# Calculated lattice parameter a and band gap for crystals with the rock-salt structure that contain tellurium

Calculations with PW91 in GPAW 26.7.0 gave the lattice parameter a and band gap of the 6 crystals with the rock-salt structure that contain tellurium listed here. The column for mean atomic mass was derived from the chemical formula, not calculated.

| crystal | a (Å) | mean atomic mass (u) | band gap (eV) |
|---|---|---|---|
| LaTe | 6.4796 | 133 | 0.000 |
| BiTe | 6.4889 | 168 | 0.000 |
| CeTe | 6.3592 | 134 | 0.000 |
| PbTe | 6.5469 | 167 | 0.775 |
| BaTe | 7.0625 | 132 | 1.601 |
| SrTe | 6.7127 | 108 | 1.804 |

As a tendency, the lattice parameter a was larger for crystals with a larger band gap. One exception was SrTe: its band gap was larger than that of BaTe (1.804 eV against 1.601 eV), yet its lattice parameter a was smaller (6.7127 Å against 7.0625 Å). The largest lattice parameter a was found for BaTe, at 7.0625 Å. The smallest lattice parameter a belonged to CeTe, at 6.3592 Å.